Results for crystals of space group P4/mmm that contain oxygen: degree of spin polarisation near the Fermi level and density of states near the Fermi level

We calculated the degree of spin polarisation near the Fermi level and density of states near the Fermi level of 6 crystals of space group P4/mmm that contain oxygen with WC, using GPAW 26.7.0. The results are collected in the table. Structure relaxation had been done in advance, with PBE. The mean atomic mass was not a result of the calculations. It follows from the formula.

| crystal | degree of spin polarisation (%) | mean atomic mass (u) | DOS within 0.2 eV of the Fermi level (states/eV per atom) |
|---|---|---|---|
| Ba2TaFeO6 | 55.3 | 60.7 | 0.24 |
| TaFePb2O6 | 51.1 | 74.7 | 0.27 |
| La2AlFeO6 | 57.3 | 45.7 | 0.27 |
| Ca2TaFeO6 | 50.6 | 41.3 | 0.28 |
| Sr2HfRuO6 | 38.3 | 55.1 | 0.28 |
| TaFeSn2O6 | 47.0 | 57.0 | 0.31 |

At the top of the range for degree of spin polarisation near the Fermi level was La2AlFeO6 with 57.3 %. At the bottom was Sr2HfRuO6 with 38.3 %. Crystals with a higher density of states near the Fermi level mostly had a lower degree of spin polarisation near the Fermi level, though not in every case. An exception to this was found in La2AlFeO6 compared with Ba2TaFeO6: 0.27 states/eV per atom against 0.24 states/eV per atom for the density of states near the Fermi level, which is higher for La2AlFeO6, but 57.3 % against 55.3 % for the degree of spin polarisation near the Fermi level, which is higher for La2AlFeO6.

Calculations of this kind do not show whether all of these crystals can be made, and some of them exist only on paper.